A comparison of elastic constant C13 and maximum zone-centre phonon frequency without LO shift in crystals of space group R3m

This table reports calculated elastic constant C13 and maximum zone-centre phonon frequency without LO shift for 16 crystals of space group R3m. All values come from r2SCAN calculations performed in VASP.

| crystal | C13 (GPa) | max. phonon at Γ, no LO shift (cm⁻¹) |
|---|---|---|
| GaAlSb2 | 26.89 | 321.76 |
| InBAsP | 44.61 | 717.53 |
| GaInAs2 | 33.18 | 248.87 |
| InCdAsTe | 29.43 | 201.60 |
| Mg2TeSe | 27.93 | 303.36 |
| GaInSb2 | 24.96 | 208.20 |
| Al2SbAs | 32.38 | 364.40 |
| InBP2 | 49.91 | 731.10 |
| MgS | 41.96 | 380.18 |
| MgTe | 25.27 | 271.86 |
| Si6GeSn | 37.69 | 482.37 |
| MgHfO3 | 75.14 | 702.82 |
| InCdPS | 40.66 | 316.39 |
| MgHg3Se2S2 | 38.69 | 297.10 |
| GaInP2 | 39.06 | 357.73 |
| AgSbS2 | 49.91 | 318.02 |

A positive relation between maximum zone-centre phonon frequency without LO shift and elastic constant C13 is apparent. Crystals whose maximum zone-centre phonon frequency without LO shift is higher generally have a higher elastic constant C13, though not in every case. One departure from the trend concerns Si6GeSn and AgSbS2. With 482.37 cm⁻¹ against 318.02 cm⁻¹, Si6GeSn has the higher maximum zone-centre phonon frequency without LO shift, but its elastic constant C13 (37.69 GPa) is lower than that of AgSbS2 (49.91 GPa).